All 10 crystals that contain calcium in the table were run with PBE in Quantum ESPRESSO, and the columns give formation energy and band gap.

```
crystal       structure  formation energy (eV/atom)  band gap (eV)
CaMgSi             Pnma                       -0.44           0.00
CaFe2As2         I4/mmm                       -0.50           0.00
Ca2Zn3Te3Se2        R3m                       -0.91           0.59
SrCaCo2O4        I4/mmm                       -1.81           0.00
Ca2I2O             Cmmm                       -1.94           1.86
Ca3PCl3           Pm-3m                       -2.06           1.85
CaCO3              Pnma                       -2.29           4.74
BaCaYNbO6         F-43m                       -3.00           3.00
SrCaZr2O6          Imm2                       -3.29           3.71
CaSc2HfO6            R3                       -3.43           4.49
```

Splitting the table, the 6 crystals that contain oxygen average 2.97 eV in band gap, and the others 0.61 eV. Mostly, the crystals with a higher formation energy show a smaller band gap. Not every crystal follows the trend. For CaCO3 the formation energy is -2.29 eV/atom, higher than the -3.29 eV/atom of SrCaZr2O6, and still its band gap (4.74 eV) is larger than that of SrCaZr2O6 (3.71 eV).